The table lists the static permittivity and elastic constant C44 of 12 crystals of space group Fm-3m, calculated with PBEsol in Quantum ESPRESSO 7.5.

| crystal | static relative permittivity | C44 (GPa) |
|---|---|---|
| Cs2PtH6 | 6 | 5.6 |
| Cs2NiF6 | 5 | 7.3 |
| Rb2PtH6 | 6 | 7.6 |
| Ag2SiF6 | 11 | 9.3 |
| K2PdF6 | 7 | 9.7 |
| K2PtH6 | 6 | 9.8 |
| Cs2NaAlCl6 | 7 | 12.7 |
| Cs2InAgF6 | 10 | 12.8 |
| Na2PtH6 | 7 | 17.9 |
| Cs2NaYF6 | 10 | 19.2 |
| Ca2OsH6 | 11 | 40.1 |
| Sr2TaGaO6 | 36 | 104.0 |

The elastic constant C44 follows the static permittivity in most cases: a higher static permittivity, a higher elastic constant C44. Compare Ag2SiF6 and Na2PtH6: static permittivity 11 and 7, elastic constant C44 9.3 GPa and 17.9 GPa. Despite the higher static permittivity, Ag2SiF6 has the lower elastic constant C44. The elastic constant C44 ranges from 5.6 GPa for Cs2PtH6 to 104.0 GPa for Sr2TaGaO6. In the series Na2PtH6 17.9 GPa, K2PtH6 9.8 GPa, Rb2PtH6 7.6 GPa, Cs2PtH6 5.6 GPa, one element moves down its group, and the elastic constant C44 falls at each step.